Crystals of space group Im-3m that contain silver: formation energy and lattice parameter a

Calculated values of formation energy and lattice parameter a for 8 crystals of space group Im-3m that contain silver follow. Method: PET-OMat-S, program: UPET 0.3.1.

| crystal | formation energy (eV/atom) | a (Å) |
|---|---|---|
| La3ScAg4 | −0.22 | 7.4912 |
| ScCd3Ag4 | −0.07 | 6.8221 |
| Li3GdAg4 | −0.14 | 6.7933 |
| Mg3ScAg4 | −0.21 | 6.7577 |
| LiZn3Ag4 | −0.13 | 6.3485 |
| AgTe3 | 0.00 | 6.1311 |
| AgSe3 | 0.05 | 5.5588 |
| AgS3 | 0.33 | 5.1879 |

Of all entries, La3ScAg4 reaches the largest lattice parameter a (7.4912 Å), while AgS3 has the smallest (5.1879 Å). A higher formation energy tends to go with a smaller lattice parameter a in this set. Compare ScCd3Ag4 with Mg3ScAg4: formation energy −0.07 eV/atom and −0.21 eV/atom, lattice parameter a 6.8221 Å and 6.7577 Å. Here the higher formation energy comes with the larger lattice parameter a. Averaged over the 3 crystals that contain scandium, the lattice parameter a is 7.0237 Å. The remaining entries average 6.0039 Å.